### Table of Fermi velocity and formation energy for crystals that contain lithium

Values of Fermi velocity and formation energy for 11 crystals that contain lithium are given below. They were computed with VASP using optB88-vdW.

```
crystal     structure  mean Fermi velocity (×10⁵ m/s)  formation energy (eV/atom)
LiSnBi   half-Heusler                             5.6                       -0.11
LiB          P6_3/mmc                             5.7                       -0.25
LiPt2Sn       Heusler                             7.7                       -0.60
LiAl2Ir       Heusler                             7.8                       -0.78
LiAl2Rh       Heusler                             8.2                       -0.73
LiIr2Sn       Heusler                             9.2                       -0.30
LiAl2Pd       Heusler                            10.7                       -0.65
LiAg2           P-3m1                            11.0                       -0.14
LiAg2Sn       Heusler                            11.5                       -0.23
LiAlAg2       Heusler                            12.0                       -0.27
LiInAg2       Heusler                            12.2                       -0.22
```

The largest value of Fermi velocity belongs to LiInAg2 (12.2 ×10⁵ m/s), the smallest to LiSnBi (5.6 ×10⁵ m/s). The values of formation energy give no clear indication of Fermi velocity here. Mean Fermi velocity: 11.7 ×10⁵ m/s for the 4 crystals that contain silver, 7.8 ×10⁵ m/s for the rest.